Data on crystals of space group P4/nmm: minimum optical phonon frequency, transverse speed of sound and elastic constant C44

Below are the minimum optical phonon frequency, transverse speed of sound and elastic constant C44 of 15 crystals of space group P4/nmm. All values come from PET-OMat-S calculations run in UPET 0.3.1.

| crystal | min. optical phonon at Γ (cm⁻¹) | transverse speed of sound (km/s) | C44 (GPa) |
|---|---|---|---|
| CaClF | 123.63 | 2.83 | 27.8 |
| LiScC2 | 176.88 | 4.99 | 66.9 |
| SrClF | 99.30 | 2.45 | 23.3 |
| NaZnGe | 76.28 | 2.17 | 19.8 |
| NaCdSb | 39.59 | 1.33 | 9.2 |
| SrTiBePb2 | 43.74 | 1.71 | 26.4 |
| ZrCuPb2 | 22.50 | 1.11 | 3.0 |
| YMnC | 95.68 | 3.08 | 42.8 |
| MgCr4Ga | 54.28 | 3.25 | 54.2 |
| NaTiAs | 117.58 | 2.31 | 21.1 |
| MnInGe | 72.14 | 2.33 | 44.6 |
| BaClF | 76.98 | 2.03 | 17.3 |
| CaLiBi | 55.72 | 2.09 | 25.4 |
| SrAg2As2 | 40.06 | 1.63 | 18.2 |
| CoAg | 85.18 | 2.01 | 52.6 |

Crystals with a higher elastic constant C44 mostly have a higher transverse speed of sound as well. The tendency does not hold for CoAg and SrClF. Although the elastic constant C44 of CoAg, 52.6 GPa, is higher than that of SrClF, 23.3 GPa, its transverse speed of sound of 2.01 km/s is lower than the 2.45 km/s of SrClF. In CaClF 27.8 GPa, SrClF 23.3 GPa, BaClF 17.3 GPa, only one element changes, down its group, and the elastic constant C44 drops with every step.